Debye temperature and minimum direct gap of crystals that contain barium

The table below holds 12 crystals that contain barium. Its columns give the Debye temperature and minimum direct gap. The values come from calculations with r2SCAN in the unnamed code.

| crystal | elastic Debye temperature (K) | minimum direct gap (eV) |
|---|---|---|
| Ba2SrF6 (P-3m1) | 301.9 | 7.35 |
| BaWO4 (I4_1/a) | 264.9 | 5.29 |
| BaCaW2O8 (I-4) | 290.1 | 4.80 |
| Ba2SrHf3O9 (P4/mmm) | 497.2 | 4.41 |
| BaSrHf2O6 (Cmmm) | 493.5 | 4.36 |
| Ba3ZrSn2O9 (P4/mmm) | 523.9 | 2.56 |
| BaSnO3 (cubic perovskite) | 517.2 | 2.04 |
| Ba2GaSbO6 (P4/mmm) | 523.5 | 1.21 |
| Ba2AgSbO6 (I4/m) | 343.9 | 1.10 |
| BaCu2S2 (I4/mmm) | 294.7 | 0.74 |
| BaCd2As2 (P-3m1) | 240.8 | 0.72 |
| BaZrSe3 (Pnma) | 237.4 | 0.66 |

In this table, knowing the Debye temperature of a crystal tells us little about its minimum direct gap. The minimum direct gap is largest for Ba2SrF6 (7.35 eV). It is smallest for BaZrSe3 (0.66 eV). BaCaW2O8 and BaCu2S2 have nearly the same Debye temperature: 290.1 K and 294.7 K. Their minimum direct gap differs clearly: 4.80 eV against 0.74 eV. The 3 crystals that contain strontium have a mean minimum direct gap of 5.37 eV. The others have a mean of 2.12 eV.